The table below lists the maximum zone-centre phonon frequency without LO shift, elastic constant C13, Young's modulus and density of 12 crystals that contain fluorine, all calculated with SevenNet-l3i5 in SevenNet 0.13.0.

| crystal | max. phonon at Γ, no LO shift (cm⁻¹) | C13 (GPa) | Young's modulus (GPa) | density (g/cm³) |
|---|---|---|---|---|
| HfPbO2F2 (R3m) | 614 | 65.67 | 102.56 | 8.863 |
| AgHF2 (R-3m) | 1270 | 40.12 | 13.46 | 4.090 |
| LiScF4 (R-3m) | 492 | 32.73 | 75.39 | 3.092 |
| NaLi4F5 (I4/mmm) | 522 | 32.33 | 88.42 | 2.509 |
| Mg2SnPF3 (P4/mmm) | 493 | 27.70 | 81.85 | 3.392 |
| KCuF2 (P4/mmm) | 320 | 23.91 | 42.97 | 3.676 |
| NbSF2 (P4/mmm) | 466 | 16.63 | 103.13 | 3.318 |
| NbSeF2 (P4/mmm) | 474 | 15.64 | 105.34 | 4.052 |
| YHF2 (P4/mmm) | 1589 | 15.01 | 63.60 | 2.583 |
| Cs2RbF3 (I4/mmm) | 190 | 11.44 | 27.86 | 4.153 |
| NbTeF2 (P4/mmm) | 460 | 7.50 | 90.43 | 4.597 |
| CsPbIF2 (P4/mmm) | 102 | 7.32 | 29.88 | 5.076 |

The highest elastic constant C13 in the table belongs to HfPbO2F2 (65.67 GPa), the lowest elastic constant C13 to CsPbIF2 (7.32 GPa). There is a rough trend that the elastic constant C13 is higher where the maximum zone-centre phonon frequency without LO shift is higher. YHF2 and LiScF4 do not follow this. The maximum zone-centre phonon frequency without LO shift of YHF2 is higher (1589 cm⁻¹ versus 492 cm⁻¹), but its elastic constant C13 of 15.01 GPa is lower than the 32.73 GPa of LiScF4. Here is a series where one element moves down its group: NbSF2 16.63 GPa, NbSeF2 15.64 GPa, NbTeF2 7.50 GPa. The elastic constant C13 falls at every step.